For 6 crystals that contain oxygen, the effective hole mass, maximum zone-centre phonon frequency without LO shift, minimum optical phonon frequency and formation energy were calculated with PBE. The calculations were run in VASP 6.6.1, and the results are collected in the table.

| crystal | hole mass (mₑ) | max. phonon at Γ, no LO shift (cm⁻¹) | min. optical phonon at Γ (cm⁻¹) | formation energy (eV/atom) |
|---|---|---|---|---|
| Sc2HfGeO7 (Cm) | 3.307 | 931.5 | 88 | −3.0016 |
| NbPO5 (P4/nmm) | 2.132 | 1125.6 | 56 | −2.5107 |
| LuGaO3 (R32) | 2.020 | 602.9 | 114 | −2.5642 |
| SnSiO4 (P-42_1m) | 1.578 | 815.7 | 152 | −2.0179 |
| MgZn3O4 (Amm2) | 0.616 | 560.1 | 63 | −1.7250 |
| BaPbO2 (P4/mmm) | 0.209 | 269.4 | −236 | −1.7369 |

Among the listed crystals, the effective hole mass is largest for Sc2HfGeO7, at 3.307 mₑ, and smallest for BaPbO2, at 0.209 mₑ. Effective hole mass and formation energy tend to run in opposite directions: where the effective hole mass is larger, the formation energy is mostly lower. NbPO5 and LuGaO3 go against this. Although the effective hole mass of NbPO5 (2.132 mₑ) is larger than that of LuGaO3 (2.020 mₑ), a higher formation energy is obtained for NbPO5: −2.5107 eV/atom against −2.5642 eV/atom.

Negative values in the phonon table stand for imaginary frequencies, which means that the structure is not stable in this form.